# Calculated minimum direct gap, formation energy, volume per atom and lattice parameter c across crystals of space group R3 that contain nitrogen

The table lists the minimum direct gap, formation energy, volume per atom and lattice parameter c of 10 crystals of space group R3 that contain nitrogen, which we calculate with PBE in CP2K.

```
crystal	minimum direct gap (eV)	formation energy (eV/atom)	volume per atom (Å³)	c (Å)
AlB5N6	5.75	-1.10	6.688	13.0620
AlB2N3	5.33	-1.00	7.504	13.5383
AlGa2N3	2.35	-0.80	11.477	15.5843
Sc2AlN3	2.30	-1.62	12.581	13.8334
Y2Sc3GaN6	2.08	-1.49	14.605	14.5215
AlGa5N6	2.02	-0.65	11.682	15.6895
Sc5AlN6	1.83	-1.75	13.005	13.5652
Sc3GaIn2N6	1.54	-0.91	14.595	16.3611
AlIn2N3	0.54	-0.35	14.226	16.7704
AlIn5N6	0.18	-0.15	15.201	17.0479
```

Of all entries, AlIn5N6 has the highest formation energy, at -0.15 eV/atom, and Sc5AlN6 has the lowest, at -1.75 eV/atom. Where the formation energy is higher, the lattice parameter c is usually larger too. AlB5N6 and Sc2AlN3 run against this tendency: AlB5N6 has the higher formation energy of the two (-1.10 eV/atom against -1.62 eV/atom), yet its lattice parameter c, 13.0620 Å, is smaller than that of Sc2AlN3, 13.8334 Å. Splitting the table, we find a mean formation energy of -1.44 eV/atom for the 4 crystals that contain scandium and of -0.68 eV/atom for all others.